The table below gives the refractive index and band gap of 7 crystals that contain bromine, calculated with PBEsol in VASP. The band gaps given here come from PBEsol, which usually gives smaller values than measurements.

```json
[
  {"crystal": "K2PtBr6", "structure": "P4/mnc", "long-wavelength refractive index": 2.16, "band gap (eV)": 1.351},
  {"crystal": "Rb2SnBr2Cl4", "structure": "I4/mmm", "long-wavelength refractive index": 1.78, "band gap (eV)": 1.848},
  {"crystal": "KAgBr2", "structure": "Pmmn", "long-wavelength refractive index": 1.96, "band gap (eV)": 1.917},
  {"crystal": "CsLi3Br4", "structure": "Pm-3m", "long-wavelength refractive index": 1.75, "band gap (eV)": 2.949},
  {"crystal": "Na5BrCl4", "structure": "R-3m", "long-wavelength refractive index": 1.63, "band gap (eV)": 4.135},
  {"crystal": "CaH12Br2O6", "structure": "P321", "long-wavelength refractive index": 1.66, "band gap (eV)": 4.152},
  {"crystal": "Cs2NaLaBr5Cl", "structure": "I4mm", "long-wavelength refractive index": 1.75, "band gap (eV)": 4.262}
]
```

The refractive index runs from 1.63 for Na5BrCl4 up to 2.16 for K2PtBr6. A larger band gap usually goes with a lower refractive index in this table. This is a tendency, and it has exceptions. A counterexample is Cs2NaLaBr5Cl, which has a larger band gap than Na5BrCl4 (4.262 eV against 4.135 eV) and still a refractive index that is higher (1.75 against 1.63). Averaged over the 3 crystals that contain chlorine, the refractive index is 1.72, compared with 1.88 for the remaining ones.